Computed maximum instantaneous d-shell moment, quasiparticle mass enhancement and Sommerfeld coefficient across crystals that contain oxygen

Calculations with w2dynamics 1.1.5 on the bands of Quantum ESPRESSO 7.5 at the PBEsol+DMFT level have now been completed for 9 crystals that contain oxygen, and the table gives their maximum instantaneous d-shell moment, quasiparticle mass enhancement and Sommerfeld coefficient. Before these calculations, all structures were relaxed with r2SCAN. The DMFT results are for the paramagnetic state at 600 K.

\begin{tabular}{lrrrr}
\hline
crystal & structure & max. instantaneous moment of a d shell (μB) & mass enhancement & Sommerfeld coefficient γ (mJ/(K²·mol of atoms)) \\
\hline
Al2NiCu3O6 & C2/m & 1.83 & 1.045 & 0.6 \\
ZrTiO2 & P321 & 1.46 & 1.176 & 0.2 \\
LaCuO3 & cubic perovskite & 0.94 & 1.297 & 0.7 \\
Sr2Ti2O5 & P4/mmm & 1.31 & 1.308 & 1.3 \\
Ba2HfNbO6 & R-3m & 1.49 & 1.316 & 0.8 \\
Ti3PO2 & P-3m1 & 1.60 & 1.399 & 2.6 \\
Ga3WMo2O12 & C2/m & 1.58 & 1.496 & 1.7 \\
BaVO3 & cubic perovskite & 1.60 & 1.683 & 1.8 \\
Mg2NbO3 & Immm & 1.80 & 3.107 & 2.8 \\
\hline
\end{tabular}

Ranked by quasiparticle mass enhancement, Mg2NbO3 stands at the top with 3.107 and Al2NiCu3O6 at the bottom with 1.045. As a rule, a larger quasiparticle mass enhancement goes along with a larger Sommerfeld coefficient in this table. For ZrTiO2 and Al2NiCu3O6, things go the other way: ZrTiO2 leads in quasiparticle mass enhancement with 1.176 against 1.045, but its Sommerfeld coefficient is smaller, at 0.2 mJ/(K²·mol of atoms) compared with 0.6 mJ/(K²·mol of atoms).